## Crystals of space group Pm-3m that contain oxygen: bulk modulus, Young's modulus and lattice parameter a

Listed here are 6 crystals of space group Pm-3m that contain oxygen together with their bulk modulus, Young's modulus and lattice parameter a, each calculated with PET-OMAD-S in UPET 0.3.1.

| crystal | bulk modulus (GPa) | Young's modulus (GPa) | a (Å) |
|---|---|---|---|
| Na8Se3O | 27 | 35 | 6.4905 |
| Ba4S3O | 49 | 68 | 6.1943 |
| Ca4Se3O | 56 | 94 | 5.6741 |
| Sr4SeO3 | 64 | 109 | 5.4986 |
| Ba3CdO4 | 77 | 105 | 5.3583 |
| Ca3ZnO4 | 120 | 188 | 4.6588 |

Crystals with a higher bulk modulus tend to have a higher Young's modulus as well. Ba3CdO4 and Sr4SeO3 run against this tendency. Ba3CdO4 has the higher bulk modulus of the two (77 GPa against 64 GPa), yet its Young's modulus is lower (105 GPa against 109 GPa). Of the crystals in the table, Ca3ZnO4 has the highest Young's modulus (188 GPa) and Na8Se3O the lowest (35 GPa).